**Band gap and volume per atom across crystals of space group R-3**

Here are 10 crystals of space group R-3 with their band gap and volume per atom. The values come from LDA calculations run in SIESTA. The mean atomic mass isn't a calculated result. It follows directly from the formula.

| crystal | band gap (eV) | mean atomic mass (u) | volume per atom (Å³) |
|---|---|---|---|
| LiTaO3 | 4.38 | 47.2 | 10.7 |
| Li8TiO6 | 3.48 | 13.3 | 8.0 |
| Na2TaNbO6 | 2.30 | 41.6 | 11.5 |
| HfSnO3 | 2.05 | 69.0 | 16.0 |
| MnSnO3 | 0.00 | 44.3 | 11.7 |
| Zr2TiSe6 | 0.00 | 78.2 | 22.6 |
| Pd2PtTe6 | 0.00 | 130.4 | 23.9 |
| MnCoO3 | 0.00 | 32.4 | 8.8 |
| IrRu3Se8 | 0.00 | 93.9 | 17.5 |
| Si | 0.00 | 28.1 | 17.7 |

Of all the crystals listed, Pd2PtTe6 has the largest volume per atom and Li8TiO6 the smallest volume per atom: 23.9 Å³ and 8.0 Å³, respectively. Crystals with a higher mean atomic mass mostly have a larger volume per atom as well, though not in every case. LiTaO3 doesn't fit that tendency. Its mean atomic mass is higher than that of Si (47.2 u against 28.1 u), yet its volume per atom is smaller (10.7 Å³ against 17.7 Å³). Averaged over the 6 crystals that contain oxygen, the volume per atom is 11.1 Å³, compared with 20.4 Å³ for the others.